The table gives calculated density, band gap and mean nearest-neighbour distance for 12 crystals that contain aluminium. The calculations were done in VASP at the HSE06 level.

```
crystal            density (g/cm³)  band gap (eV)  mean nearest-neighbour distance (Å)
Al4CSN2 (I-42m)              2.977           1.82                                1.972
ScAlN2 (P4/nmm)              4.169           1.29                                2.004
AlGaAg2O4 (P-3m1)            6.760           2.46                                1.996
Al4GaAs3P2 (Imm2)            3.532           2.09                                2.409
Al6AsN5 (P31m)               3.582           3.98                                1.934
Al2PN (Cm)                   2.809           0.91                                2.016
AlTlSe2 (I4/mcm)             6.043           1.10                                2.609
AlGa3Ru2 (C2)                8.754           0.60                                2.556
AlAgS2 (P-4m2)               3.878           2.72                                2.346
AlIn3O4 (Amm2)               5.400           2.26                                2.009
NbAlO4 (P2_12_12)            5.044           3.87                                1.912
AlInO3 (R3c)                 6.204           4.19                                1.928
```

Of all the crystals in the table, AlTlSe2 has the largest mean nearest-neighbour distance (2.609 Å) and NbAlO4 the smallest (1.912 Å). Crystals with a larger mean nearest-neighbour distance mostly have a smaller band gap. One case that goes against this is AlAgS2 compared with Al4CSN2. With a mean nearest-neighbour distance of 2.346 Å against 1.972 Å, AlAgS2 has the larger mean nearest-neighbour distance, but its band gap of 2.72 eV is larger than the 1.82 eV of Al4CSN2. Al4GaAs3P2 compared with ScAlN2 does not follow the tendency either. With 2.409 Å against 2.004 Å, Al4GaAs3P2 has the larger mean nearest-neighbour distance, yet Al4GaAs3P2 has a band gap of 2.09 eV, which is larger than the 1.29 eV we got for ScAlN2. If we only looked at the mean nearest-neighbour distance, AlGaAg2O4 and Al2PN would seem alike (1.996 Å and 2.016 Å), but the band gap separates them clearly (2.46 eV against 0.91 eV). It is worth remembering that some of these crystals exist only on paper, and calculations of this kind do not show which ones can be made.